### Ionisation energy, band gap and electron affinity across films with (11-20) faces that contain arsenic

Each row is one of 18 films with (11-20) faces that contain arsenic, with its calculated ionisation energy, band gap and electron affinity. The method was LDA, and the program was GPAW 26.7.0. Before these calculations, each structure was relaxed with r2SCAN.

| crystal | crystal structure | film | ionisation energy (eV) | band gap (eV) | electron affinity (eV) |
|---|---|---|---|---|---|
| SrAl2GaAs(11-20) | P3m1 | 4.2 Å | 4.093 | 0.7 | 3.42 |
| RbPb2AsBr2(11-20) | P-6m2 | 8.6 Å | 4.355 | 0.7 | 3.63 |
| AlGaSbAs(11-20) | R3m | 8.3 Å | 4.992 | 0.9 | 4.10 |
| AlGa2Sb2As(11-20) | P3m1 | 6.4 Å | 5.099 | 0.2 | 4.92 |
| AlGa2SbAs2(11-20) | P3m1 | 8.2 Å | 5.122 | 0.9 | 4.26 |
| Ga2InSbAs2(11-20) | P3m1 | 6.4 Å | 5.151 | 0.3 | 4.82 |
| Ga2AsN(11-20) | R3m | 5.4 Å | 5.162 | 0.3 | 4.85 |
| MgBe2As2(11-20) | P-3m1 | 7.5 Å | 5.175 | 1.1 | 4.06 |
| Al3BiSbAs(11-20) | P3m1 | 4.3 Å | 5.187 | 1.6 | 3.63 |
| AlGa4As5(11-20) | R3m | 6.0 Å | 5.248 | 0.3 | 4.94 |
| CuSiAsS(11-20) | R3m | 7.5 Å | 5.435 | 0.5 | 4.90 |
| GaInAs2(11-20) | P3m1 | 6.2 Å | 5.459 | 0.8 | 4.63 |
| AlGaAsP(11-20) | P3m1 | 9.8 Å | 5.522 | 1.4 | 4.15 |
| AlGa2AsP2(11-20) | P3m1 | 7.9 Å | 5.551 | 1.1 | 4.40 |
| Ga3AlAs4(11-20) | P3m1 | 4.0 Å | 5.623 | 1.8 | 3.80 |
| GaAlAs2(11-20) | P3m1 | 4.0 Å | 5.653 | 1.9 | 3.77 |
| Al2AsP(11-20) | R3m | 7.9 Å | 5.722 | 1.2 | 4.48 |
| RbAsF6(11-20) | R-3 | 7.6 Å | 9.452 | 5.4 | 4.03 |

Where the ionisation energy is higher, the band gap is mostly larger too. Exceptions exist. Take AlGa4As5(11-20): its ionisation energy, 5.248 eV, is higher than that of AlGaSbAs(11-20), 4.992 eV. Yet its band gap, 0.3 eV, is smaller than that of AlGaSbAs(11-20), 0.9 eV.

A further exception: CuSiAsS(11-20) has a higher ionisation energy than AlGa2SbAs2(11-20) (5.435 eV vs. 5.122 eV), but its band gap is smaller (0.5 eV vs. 0.9 eV). The band gap ranges from 0.2 eV for AlGa2Sb2As(11-20) to 5.4 eV for RbAsF6(11-20).